# Point defects in crystals that contain titanium: change in volume per atom and distance to the site's neighbours

Listed below are 13 point defects in crystals that contain titanium with their change in volume per atom and distance to the site's neighbours, as calculated with SevenNet-0+D3(BJ) in SevenNet 0.13.0.

```json
[
  {"crystal": "TiSi5C6", "crystal structure": "P3m1", "defect": "16.7% N", "change in volume (%)": -1.724, "mean distance to neighbours (Å)": 1.9361},
  {"crystal": "TiSn2Se6", "crystal structure": "P-3m1", "defect": "In-doped, cell of 36 atoms", "change in volume (%)": 0.046, "mean distance to neighbours (Å)": 2.7280},
  {"crystal": "HfTiPb2O6", "crystal structure": "Pmm2", "defect": "Zr-doped, cell of 40 atoms", "change in volume (%)": 0.674, "mean distance to neighbours (Å)": 2.1088},
  {"crystal": "TiSn2Se2S4", "crystal structure": "Cm", "defect": "16.7% Cl", "change in volume (%)": 0.850, "mean distance to neighbours (Å)": 2.6376},
  {"crystal": "TiSiC2", "crystal structure": "P6_3mc", "defect": "Sc-doped, cell of 32 atoms", "change in volume (%)": 1.218, "mean distance to neighbours (Å)": 2.1551},
  {"crystal": "TiSnSeS3", "crystal structure": "P3m1", "defect": "Sb-doped, +1.6% biaxial strain in the (0001) plane, cell of 24 atoms", "change in volume (%)": 1.224, "mean distance to neighbours (Å)": 2.7567},
  {"crystal": "TiSnSe2S2", "crystal structure": "P3m1", "defect": "As-doped, cell of 24 atoms", "change in volume (%)": 1.227, "mean distance to neighbours (Å)": 2.6120},
  {"crystal": "NaLaTi2O6", "crystal structure": "I-42m", "defect": "12.5% Nb", "change in volume (%)": 1.382, "mean distance to neighbours (Å)": 1.9926},
  {"crystal": "ZrHfTi2O8", "crystal structure": "Cmm2", "defect": "3.12% P", "change in volume (%)": 2.701, "mean distance to neighbours (Å)": 2.4164},
  {"crystal": "TiGeO4", "crystal structure": "Cmmm", "defect": "In-doped, cell of 24 atoms", "change in volume (%)": 5.056, "mean distance to neighbours (Å)": 2.1344},
  {"crystal": "BaTiO3", "crystal structure": "Amm2", "defect": "25% Cd", "change in volume (%)": 6.214, "mean distance to neighbours (Å)": 2.2326},
  {"crystal": "TiGe3O8", "crystal structure": "C2/m", "defect": "16.7% Bi", "change in volume (%)": 6.861, "mean distance to neighbours (Å)": 2.1439},
  {"crystal": "ZrTiPb2O6", "crystal structure": "Pmm2", "defect": "16.7% P", "change in volume (%)": 16.711, "mean distance to neighbours (Å)": 2.6830}
]
```

ZrTiPb2O6 with 16.7% P showed the largest change in volume per atom in the table (16.711 %), while the smallest change in volume per atom, -1.724 %, was found for TiSi5C6 with 16.7% N. The distance to the site's neighbours and the change in volume per atom showed no evident connection among these crystals. A mean change in volume per atom of 5.657 % was found for the 7 crystals that contain oxygen, compared with 0.474 % for the remainder.